Here we look at 9 lithium interstitials in crystals that contain tin. For each one, the table gives the defect formation energy and maximum shift of a host atom as calculated with PET-OMat-S using UPET.

```
crystal	crystal structure	defect	defect formation energy (eV)	max. shift of a host atom (Å)
ZrHfGeSnO8	I-4	Li interstitial, cell of 25 atoms	0.19	0.28
Si5Sn3	P-43m	Li interstitial, cell of 33 atoms	-0.16	0.05
KSn2Cl5	I4/mcm	Li interstitial, cell of 33 atoms	-1.07	0.53
SiGe6Sn5	P31m	Li interstitial, cell of 37 atoms	-0.38	0.07
Si3Sn	P-4m2	Li interstitial, cell of 33 atoms	-0.10	0.05
SiGe2Sn	P3m1	Li interstitial, cell of 37 atoms	-0.39	0.05
Ge3Sn	P-4m2	Li interstitial, cell of 33 atoms	-0.37	0.05
Si10GeSn	Cm	Li interstitial, cell of 25 atoms	0.14	0.09
SiSn3O8	Cmmm	Li interstitial, cell of 25 atoms	-1.12	0.14
```

If we average separately, the 6 crystals that contain silicon reach a mean maximum shift of a host atom of 0.08 Å, and the rest reach 0.29 Å. It is worth checking whether defect formation energy and maximum shift of a host atom are related. For these crystals, no clear link can be seen.